Calculations with LDA in VASP 6.6.1 were carried out for 7 crystals with the antifluorite structure. The table gives the resulting volume per atom, band gap and density. Mean atomic masses are included for reference. They follow from the formula and are not outputs of the calculations. With LDA, calculated volumes are typically a little below the measured values, and densities correspondingly a little above them.

| crystal | volume per atom (Å³) | band gap (eV) | density (g/cm³) | mean atomic mass (u) |
|---|---|---|---|---|
| Tl2Te | 36.4 | 0.75 | 8.15 | 178.8 |
| In2Au | 22.6 | 0.00 | 10.46 | 142.2 |
| Al2Au | 17.6 | 0.00 | 7.87 | 83.6 |
| Al2Cu | 15.2 | 0.00 | 4.27 | 39.2 |
| K2S | 31.1 | 2.32 | 1.96 | 36.8 |
| Na2S | 21.7 | 2.49 | 1.99 | 26.0 |
| Li2S | 14.3 | 3.12 | 1.77 | 15.3 |

In general, the band gap is smaller where the density is higher, with some exceptions. The tendency does not hold for Tl2Te and Al2Cu: with 8.15 g/cm³ the density of Tl2Te is higher than the 4.27 g/cm³ of Al2Cu, while the band gap of Tl2Te, 0.75 eV, is larger than that of Al2Cu, 0.00 eV.